Volume per atom, minimum direct gap and density for a set of crystals of space group Cmc2_1

The table below lists the calculated volume per atom, minimum direct gap and density of 8 crystals of space group Cmc2_1, obtained with r2SCAN+D3(BJ)-ATM in the unnamed plane-wave code. Unlike the other columns, the mean atomic mass comes from the chemical formula, not from the calculations.

| crystal | volume per atom (Å³) | mean atomic mass (u) | minimum direct gap (eV) | density (g/cm³) |
|---|---|---|---|---|
| GaInTe3 | 32.44 | 113.47 | 0.9 | 5.8 |
| K2S3 | 26.47 | 34.88 | 1.7 | 2.2 |
| Sr2ZnAsP | 25.85 | 69.30 | 0.9 | 4.5 |
| GaInS3 | 22.42 | 56.14 | 2.4 | 4.2 |
| BaZnF4 | 14.66 | 46.45 | 5.5 | 5.3 |
| GaInO3 | 12.39 | 46.51 | 2.3 | 6.2 |
| NaGe2N3 | 12.09 | 35.05 | 3.3 | 4.8 |
| HC2N3 | 5.73 | 11.18 | 5.3 | 3.2 |

Minimum direct gap and volume per atom tend to move in opposite directions here, a larger minimum direct gap mostly coming with a smaller volume per atom. Against the tendency, BaZnF4 combines a larger minimum direct gap than NaGe2N3 (5.5 eV against 3.3 eV) with a volume per atom that is larger (14.66 Å³ against 12.09 Å³).